Poisson's ratio and shear modulus of crystals of three elements

Below are the Poisson's ratio and shear modulus of 14 crystals of three elements, all calculated in the unnamed code at the PBEsol level.

| crystal | structure | Poisson's ratio | shear modulus (GPa) |
|---|---|---|---|
| MgHg4Se5 | I-4m2 | 0.3715 | 14.15 |
| LiNi2Sn | Heusler | 0.3916 | 29.36 |
| Al5SbAs4 | Imm2 | 0.2687 | 36.97 |
| ZrTiAg | P4/nmm | 0.3375 | 43.40 |
| Y2C3N6 | C2/m | 0.3167 | 45.37 |
| ZrNbSi2 | R-3m | 0.3190 | 57.47 |
| PdRuSi2 | P4/mmm | 0.3781 | 57.78 |
| NbAlC2 | P3m1 | 0.3351 | 70.66 |
| SrMgO2 | P4/mmm | 0.2301 | 73.64 |
| ZrHfSi4 | P-1 | 0.2021 | 102.06 |
| TiVB2 | P4/mmm | 0.2604 | 122.12 |
| TiAl2W5 | P-4m2 | 0.2708 | 130.54 |
| V2CrRh5 | Amm2 | 0.2801 | 132.41 |
| NbW2Si6 | Fmmm | 0.1859 | 170.80 |

NbW2Si6 has the highest shear modulus in the table, 170.80 GPa, and MgHg4Se5 the lowest, 14.15 GPa. Crystals with a higher shear modulus mostly have a lower Poisson's ratio. Compare NbAlC2 and Al5SbAs4: the shear modulus is 70.66 GPa against 36.97 GPa, so higher for NbAlC2, but the Poisson's ratio of NbAlC2, 0.3351, is higher than the 0.2687 of Al5SbAs4.